# Results for crystals of space group P6_3mc: band gaps

For 10 crystals of space group P6_3mc, the band gaps come from calculations with HSE06@PBE in GPAW. The table collects them. Before these calculations, the structures had been relaxed with PBE. The formula alone gives the mean atomic mass. No calculation was needed for it.

| crystal | band gap (eV) | mean atomic mass (u) |
|---|---|---|
| GeSnC2 | 2.1 | 54 |
| SiGe3 | 0.6 | 61 |
| MgBeSe2 | 3.6 | 48 |
| H4NF | 8.0 | 6 |
| ZnCd2Te3 | 1.3 | 112 |
| K6ZnTe4 | 2.3 | 74 |
| CaHClO | 6.7 | 23 |
| Zn2SeS | 2.4 | 60 |
| LiZnSb | 0.9 | 65 |
| NbInC2 | 1.2 | 58 |

Crystals with a larger band gap mostly have a lower mean atomic mass. Compare ZnCd2Te3 with SiGe3. The band gap is 1.3 eV for ZnCd2Te3 and 0.6 eV for SiGe3. The mean atomic mass is 112 u for ZnCd2Te3 and 61 u for SiGe3, so it is higher for the crystal with the larger band gap. At the top of the range in band gap is H4NF, with 8.0 eV. At the bottom is SiGe3, with 0.6 eV.